The table below lists the effective electron mass and shear modulus of 17 crystals of space group Imm2. All values were calculated with PBEsol in the unnamed code.

```
crystal       electron mass (mₑ)  shear modulus (GPa)
Mg2Zn2CdS5                  0.20                 22.8
Mg2Zn2CdSe5                 0.13                 19.1
Zn4CdTe4Se                  0.08                 22.3
Mg2Zn2CdTe5                 0.11                 15.7
SrHf2PbO6                   0.48                 80.6
Al2In3As5                   0.04                 31.3
Mg2Zn2CdO5                  0.21                 34.4
Sr2Ca2Sb2O                  0.20                 28.6
MgHg2S3                     0.08                 16.3
BaSrCa2Sb2O                 0.17                 24.7
TiZn2Ni2SiO8                1.87                 66.0
Al5AsP3N                    0.27                 48.4
MgZn4O5                     0.19                 40.6
ZnCdHgS3                    0.08                 20.8
Al2In3P5                    0.12                 37.0
Zr3Ge3N8                    0.26                 66.8
Cd4HgS5                     0.08                 17.3
```

On the whole, the shear modulus tends to be higher where the effective electron mass is larger. An exception is Mg2Zn2CdSe5: its effective electron mass is larger than that of Al2In3As5 (0.13 mₑ against 0.04 mₑ), yet its shear modulus is lower (19.1 GPa against 31.3 GPa). A mean effective electron mass of 0.52 mₑ is found for the 6 crystals that contain oxygen, while the other crystals have a mean of 0.13 mₑ. The effective electron mass ranges from 0.04 mₑ for Al2In3As5 up to 1.87 mₑ for TiZn2Ni2SiO8.